Crystals that contain tungsten: volume per atom and density

Here are calculated values for 9 crystals that contain tungsten, covering volume per atom and density, obtained with PBE+D3(BJ) using the unnamed plane-wave code. The mean atomic mass does not depend on the calculations at all, as it is fixed by the formula.

| crystal | structure | volume per atom (Å³) | mean atomic mass (u) | density (g/cm³) |
|---|---|---|---|---|
| W2N | P4/mmm | 12.18 | 127 | 17.4 |
| W2B | P4/nmm | 12.71 | 126 | 16.5 |
| WC | Cm | 10.36 | 98 | 15.7 |
| NiPdIrWMo | Cm | 14.27 | 127 | 14.8 |
| WSi2 | P6_222 | 13.20 | 80 | 10.1 |
| WSi2 | I4/mmm | 13.25 | 80 | 10.0 |
| WSe2 | P-6m2 | 21.74 | 114 | 8.7 |
| WS2 | P1 | 17.38 | 83 | 7.9 |
| WS2 | C2/m | 17.43 | 83 | 7.9 |

Crystals with a larger volume per atom tend to have a lower density, though the trend is not strict. One pair that goes against the trend is WSe2 and WS2 (P1). The volume per atom is 21.74 Å³ for WSe2 and 17.38 Å³ for WS2 (P1), while the density is 8.7 g/cm³ and 7.9 g/cm³, so the density of WSe2 is higher despite its larger volume per atom.

Even with a larger volume per atom, WSe2 is denser than WS2 (P1), because the atoms in WSe2 are heavier on average (114 u against 83 u). Density is mean atomic mass divided by volume per atom, so the mass difference is what decides it. Of all the entries, WSe2 shows the largest volume per atom (21.74 Å³) and WC the smallest (10.36 Å³).